Table of computed surface energy and mean nearest-neighbour distance for films that contain zinc

The following table presents the surface energy and mean nearest-neighbour distance of 7 films that contain zinc, as calculated with SevenNet-0 using SevenNet.

| crystal | crystal structure | film | surface energy (J/m²) | mean nearest-neighbour distance (Å) |
|---|---|---|---|---|
| ScZnAlO4(11-20) | R3m | 4.8 Å | 1.2 | 1.89 |
| Zn2CdO3(010) | Imm2 | 5.1 Å | 0.8 | 1.95 |
| MgZn2O3(010) | Imm2 | 14.5 Å | 0.9 | 1.97 |
| ZnCdO2(11-20) | P3m1 | 6.8 Å | 0.6 | 1.99 |
| ZnCdSe2(010) | Cm | 8.3 Å | 0.2 | 2.50 |
| MgZn2Te3(11-20) | P3m1 | 8.9 Å | 0.2 | 2.66 |
| HgZnTe2(110) | I-42d | 8.9 Å | 0.1 | 2.68 |

As a rule, though with some deviations, the crystals whose surface energy is higher are those whose mean nearest-neighbour distance is smaller. One deviation concerns MgZn2O3(010) and Zn2CdO3(010). The surface energy is higher for MgZn2O3(010), at 0.9 J/m² against 0.8 J/m², but the mean nearest-neighbour distance of MgZn2O3(010), 1.97 Å, is larger than that of Zn2CdO3(010), 1.95 Å. The 4 crystals that contain oxygen have a mean surface energy of 0.9 J/m², while the remaining crystals have a mean of 0.2 J/m². Among the crystals in the table, ScZnAlO4(11-20) has the highest surface energy, at 1.2 J/m², and HgZnTe2(110) has the lowest surface energy, at 0.1 J/m².